Computed elastic constant C12, Young's modulus and density of states near the Fermi level for a set of crystals that contain lithium

Below are 10 crystals that contain lithium with their elastic constant C12, Young's modulus and density of states near the Fermi level. All values were calculated with PBEsol using Quantum ESPRESSO 7.5.

| crystal | structure | C12 (GPa) | Young's modulus (GPa) | DOS within 0.2 eV of the Fermi level (states/eV per atom) |
|---|---|---|---|---|
| Na2LiPb | F-43m | 17 | 23.09 | 0.521 |
| LiCd3 | Cu3Au type | 44 | 45.75 | 0.335 |
| Li2AgPb | F-43m | 44 | 52.03 | 0.265 |
| LiZn | Fd-3m | 41 | 76.95 | 0.303 |
| LiZnPtSn | F-43m | 104 | 80.52 | 0.262 |
| LiInGe | half-Heusler | 28 | 88.46 | 0.042 |
| LiAg2Si | Heusler | 83 | 102.68 | 0.237 |
| Li2AlPt | F-43m | 78 | 106.85 | 0.338 |
| LiAl2Pd | Heusler | 96 | 155.39 | 0.222 |
| LiIr | WC type | 205 | 176.01 | 0.631 |

As a rule, a higher Young's modulus goes with a higher elastic constant C12, though not in every case. An exception: Li2AlPt, with Young's modulus 106.85 GPa, has an elastic constant C12 of 78 GPa, while LiZnPtSn, with Young's modulus 80.52 GPa, has 104 GPa. So Li2AlPt has the higher Young's modulus, but its elastic constant C12 is lower. Of all entries, LiIr has the highest Young's modulus, at 176.01 GPa, and Na2LiPb the lowest, at 23.09 GPa.